Using LDA in VASP 6.6.1, we calculated the change in volume per atom and density of states near the Fermi level of 14 point defects in crystals that contain titanium, and the results are listed below.

\begin{tabular}{lrrrr}
\hline
crystal & crystal structure & defect & change in volume (\%) & DOS within 0.4 eV of the Fermi level (states/eV per atom) \\
\hline
Ti2CN & R-3m & B-doped, cell of 28 atoms & 0.75 & 0.300 \\
TiTaNbC3 & I4mm & Mo-doped, cell of 30 atoms & -0.56 & 0.327 \\
TiNb3Al2C2 & P3m1 & B-doped, cell of 32 atoms & 0.57 & 0.352 \\
Ti2Nb3N5 & P-6m2 & 16.7\% Hf & 1.34 & 0.429 \\
Ti2AlC & P6\_3/mmc & 12.5\% Zn & -0.13 & 0.442 \\
TiAl2 & I4\_1/amd & Zn-doped, cell of 24 atoms & -0.51 & 0.450 \\
TiSi & Pnma & 25\% Bi & 12.47 & 0.541 \\
TiVSi2 & Pmmm & 12.5\% W & 0.96 & 0.667 \\
Ti4Si3Ge & Cmmm & 25\% Sc & 4.22 & 0.670 \\
ZrTiPb2 & Pmma & 25\% W & -0.59 & 0.703 \\
YTi2Ga4 & I4/mmm & 6.25\% Si & -0.46 & 0.755 \\
Ti2Ag & I4/mmm & Au-doped, cell of 27 atoms & 0.02 & 0.795 \\
Ti3Au & Pm-3n & 25\% Ni & -2.48 & 1.111 \\
TiTaCo6 & P4/mmm & Zr-doped, cell of 32 atoms & 0.72 & 1.224 \\
\hline
\end{tabular}

There is no obvious link between change in volume per atom and density of states near the Fermi level among these crystals. On average, the change in volume per atom is 5.88 % for the 3 crystals that contain silicon, and -0.12 % for the others. At the top end of the change in volume per atom range sits TiSi with 25% Bi with 12.47 %, and at the bottom end sits Ti3Au with 25% Ni with -2.48 %.